For each of 10 crystals that contain aluminium, we calculated the density, bulk modulus, band gap and volume per atom with optB88-vdW, using CP2K, and the results are collected in the table below.

```
crystal	density (g/cm³)	bulk modulus (GPa)	band gap (eV)	volume per atom (Å³)
AlPt (CsCl type)	12.453	180.69	0.0	14.81
AlGaBi2 (P-4m2)	6.338	36.43	0.0	33.71
YAlInN3 (P3m1)	6.189	174.48	1.6	12.20
La2AlSi (Amm2)	4.986	55.85	0.0	27.71
Al3GaSb3P (R3m)	4.106	53.80	0.3	27.65
AlGaSbP (Pmm2)	4.092	59.54	0.2	25.30
Al4As3P (P-43m)	3.309	70.88	1.6	22.81
Al3As2P (I-4m2)	3.205	72.43	1.7	22.60
Al3BAs2P2 (P3m1)	3.165	81.79	0.6	19.91
AlP (zinc blende)	2.310	82.35	1.8	20.83
```

Of all the crystals in the table, AlPt has the highest density, at 12.453 g/cm³, and AlP the lowest density, at 2.310 g/cm³. As a rule, though not without exceptions, the crystals whose density is higher have a smaller band gap.

Not every pair follows this pattern. Compare YAlInN3 and AlGaSbP: YAlInN3 has the higher density, 6.189 g/cm³ to 4.092 g/cm³, and still its band gap, 1.6 eV, is larger than the 0.2 eV of AlGaSbP. Al3As2P and Al3BAs2P2 have nearly the same density, 3.205 g/cm³ and 3.165 g/cm³, but clearly different values of band gap: 1.7 eV and 0.6 eV.